For 6 crystals that contain lead, the volume per atom and density were computed at the BLYP+D3(BJ) level with the unnamed code. The values are given in the table. Values of the mean atomic mass were taken from the formula of each crystal rather than from the calculations.

\begin{tabular}{lrrr}
\hline
crystal & volume per atom (Å³) & mean atomic mass (u) & density (g/cm³) \\
\hline
PbTe (CsCl type) & 33.90 & 167.40 & 8.200 \\
PbSe (rock salt) & 29.17 & 143.09 & 8.144 \\
PbS (P6\_3mc) & 27.05 & 119.63 & 7.343 \\
LiPb (CsCl type) & 20.59 & 107.07 & 8.635 \\
PbS (R3m) & 26.67 & 119.63 & 7.449 \\
HfPbO3 (cubic perovskite) & 14.35 & 86.74 & 10.036 \\
\hline
\end{tabular}

A larger volume per atom was, as a rule, accompanied by a higher mean atomic mass.